We calculated the band gap and mean nearest-neighbour distance of 7 crystals of two elements with PBEsol+D3(BJ), running the calculations in GPAW. The table gathers the results.

```
crystal	structure	band gap (eV)	mean nearest-neighbour distance (Å)
SiO2	P6_222	5.513	1.6221
Li2S	P6_3/mmc	2.810	2.2706
MgAg	CsCl type	0.000	2.7907
Li2S	antifluorite	3.159	2.4205
MgH2	rutile	3.491	1.8968
SrGa2	P6/mmm	0.000	2.7696
InP	wurtzite	0.796	2.5178
```

There is a tendency here, though not a strict law. A larger band gap generally goes with a smaller mean nearest-neighbour distance. Li2S (antifluorite) and Li2S (P6_3/mmc) run against this tendency. Li2S (antifluorite) has the larger band gap of the two (3.159 eV and 2.810 eV), while its mean nearest-neighbour distance is larger (2.4205 Å and 2.2706 Å).